Calculated distance to the site's neighbours and change in volume per atom for point defects in crystals that contain oxygen

The table lists distance to the site's neighbours and change in volume per atom for 11 point defects in crystals that contain oxygen. All values were calculated with MACE-MPA-0 in MACE.

\begin{tabular}{lrrrr}
\hline
crystal & crystal structure & defect & mean distance to neighbours (Å) & change in volume (\%) \\
\hline
BaSnO3 & cubic perovskite & 25\% K & 3.0139 & -0.32 \\
TiSnPb2O6 & P4mm & Ba-doped, cell of 40 atoms & 2.8048 & 0.40 \\
SnO2 & Cmmm & 6.25\% P, −2.4\% biaxial strain in the (110) plane & 2.3454 & 4.13 \\
WMoO6 & P4mm & 4.17\% P, +1.5\% biaxial strain in the (001) plane & 2.2708 & 6.44 \\
YBi2ClO4 & P4/mmm & 12.5\% Cd & 2.2520 & 0.01 \\
Al2CuO4 & spinel & F-doped, cell of 28 atoms & 2.1569 & 1.42 \\
ZrTiO4 & P2/c & Hf-doped, cell of 36 atoms & 2.0843 & -0.48 \\
Ti3WO8 & Cmmm & V-doped, cell of 24 atoms & 2.0553 & 0.33 \\
ZnO & wurtzite & Zr-doped, cell of 36 atoms & 2.0092 & 2.55 \\
Y2TaNbO8 & C2 & 6.25\% N & 1.9310 & 0.81 \\
SiO2 & P4\_12\_12 & 12.5\% C & 1.7942 & 5.07 \\
\hline
\end{tabular}

There is no clear link between distance to the site's neighbours and change in volume per atom in these data. The distance to the site's neighbours of WMoO6 with 4.17% P is 2.2708 Å. For YBi2ClO4 with 12.5% Cd, it is 2.2520 Å, nearly the same. But the change in volume per atom values are 6.44 % and 0.01 %.

The largest change in volume per atom in the table belongs to WMoO6 with 4.17% P. The smallest belongs to Hf-doped ZrTiO4. 3 crystals here contain titanium. Their mean change in volume per atom is 0.08 %. For the others, it is 2.51 %.